Mean nearest-neighbour distance, formation energy and band gap across crystals that contain copper

The table lists the mean nearest-neighbour distance, formation energy and band gap of 15 crystals that contain copper. All values were calculated with SCAN+rVV10 in VASP.

```
crystal	mean nearest-neighbour distance (Å)	formation energy (eV/atom)	band gap (eV)
YCuO2 (R-3m)	1.9257	-2.6904	2.93
Li2CuPS4 (I-4)	2.1727	-0.9075	2.46
Na2CuPS4 (I-4)	2.2841	-0.8546	2.45
Al3CuAs2S2 (P-4m2)	2.3492	-0.7609	1.58
CuAg2PS4 (I-4)	2.2050	-0.3247	1.56
Al3CuP2S2 (P-4m2)	2.3115	-0.8622	1.45
Al3CuP2Se2 (P-4m2)	2.3725	-0.7207	1.16
Al3CuAs2Te2 (P-4m2)	2.4904	-0.4551	0.98
Al3CuP2Te2 (P-4m2)	2.4392	-0.5126	0.77
MnCu3 (Cu3Au type)	2.5839	0.0106	0.00
CuO (P4_2/mmc)	1.9288	-0.7944	0.00
HfCuN2 (P3m1)	2.0014	-0.8388	0.00
Cu2Si (P-62m)	2.4461	0.0001	0.00
CuAg (R-3m)	2.6906	0.1337	0.00
Cu5Ag (P4/mmm)	2.5096	0.0569	0.00
```

On the whole, the mean nearest-neighbour distance and the formation energy rise together, though not in every case. Al3CuAs2S2 and CuAg2PS4 go against this. Al3CuAs2S2 has the larger mean nearest-neighbour distance (2.3492 Å against 2.2050 Å), yet its formation energy is lower (-0.7609 eV/atom against -0.3247 eV/atom). The formation energy is highest for CuAg (0.1337 eV/atom) and lowest for YCuO2 (-2.6904 eV/atom). The mean nearest-neighbour distance of YCuO2 (1.9257 Å) is close to that of CuO (1.9288 Å). Their formation energy, however, differs clearly, at -2.6904 eV/atom against -0.7944 eV/atom. Averaged over the 3 crystals that contain silver, the formation energy is -0.0447 eV/atom. For the others it is -0.7822 eV/atom.